**Carbon interstitials: maximum shift of a host atom and defect formation energy**

Calculations with PBEsol in VASP 6.6.1 gave the maximum shift of a host atom and defect formation energy of 15 carbon interstitials, which are listed here.

```json
[
  {"crystal": "CuPd3", "crystal structure": "I4/mmm", "defect": "C interstitial, cell of 33 atoms", "max. shift of a host atom (Å)": 0.080, "defect formation energy (eV)": 0.777},
  {"crystal": "Ti5Ge3", "crystal structure": "P6_3/mcm", "defect": "C interstitial, cell of 33 atoms", "max. shift of a host atom (Å)": 0.111, "defect formation energy (eV)": -2.225},
  {"crystal": "TlMo3Te3", "crystal structure": "P6_3/m", "defect": "C interstitial, cell of 29 atoms", "max. shift of a host atom (Å)": 0.136, "defect formation energy (eV)": 2.099},
  {"crystal": "CoNiSi4", "crystal structure": "Pmmn", "defect": "C interstitial, cell of 25 atoms", "max. shift of a host atom (Å)": 0.274, "defect formation energy (eV)": 4.009},
  {"crystal": "HfTiCN", "crystal structure": "P4/mmm", "defect": "C interstitial, cell of 33 atoms", "max. shift of a host atom (Å)": 0.331, "defect formation energy (eV)": 3.663},
  {"crystal": "Al2Fe", "crystal structure": "I4/mmm", "defect": "C interstitial, cell of 28 atoms", "max. shift of a host atom (Å)": 0.385, "defect formation energy (eV)": 2.470},
  {"crystal": "NiSi2", "crystal structure": "fluorite", "defect": "C interstitial, cell of 25 atoms", "max. shift of a host atom (Å)": 0.456, "defect formation energy (eV)": 3.765},
  {"crystal": "Si5SnC6", "crystal structure": "P3m1", "defect": "C interstitial, cell of 49 atoms", "max. shift of a host atom (Å)": 0.518, "defect formation energy (eV)": 5.579},
  {"crystal": "HfC", "crystal structure": "zinc blende", "defect": "C interstitial, cell of 33 atoms", "max. shift of a host atom (Å)": 0.540, "defect formation energy (eV)": 1.073},
  {"crystal": "MgTl", "crystal structure": "CsCl type", "defect": "C interstitial, cell of 33 atoms", "max. shift of a host atom (Å)": 0.541, "defect formation energy (eV)": 2.767},
  {"crystal": "C", "crystal structure": "P6_3/mmc", "defect": "C interstitial, cell of 49 atoms", "max. shift of a host atom (Å)": 0.662, "defect formation energy (eV)": 11.695},
  {"crystal": "Si5C3", "crystal structure": "P-43m", "defect": "C interstitial, cell of 33 atoms", "max. shift of a host atom (Å)": 0.678, "defect formation energy (eV)": 2.058},
  {"crystal": "ZnCO3", "crystal structure": "R-3c", "defect": "C interstitial, cell of 41 atoms", "max. shift of a host atom (Å)": 0.730, "defect formation energy (eV)": 4.849},
  {"crystal": "V2H", "crystal structure": "I4_1/amd", "defect": "C interstitial, cell of 25 atoms", "max. shift of a host atom (Å)": 1.831, "defect formation energy (eV)": -0.624},
  {"crystal": "Hf2CO", "crystal structure": "R-3m", "defect": "C interstitial, cell of 29 atoms", "max. shift of a host atom (Å)": 1.995, "defect formation energy (eV)": 0.739}
]
```

At 11.695 eV, the defect formation energy of the C interstitial in C is the highest in the set. That of the C interstitial in Ti5Ge3, −2.225 eV, is the lowest. The maximum shift of a host atom varies without clear dependence on the defect formation energy in this table. The defect energies refer to neutral defects and to exchange of atoms with the pure elements.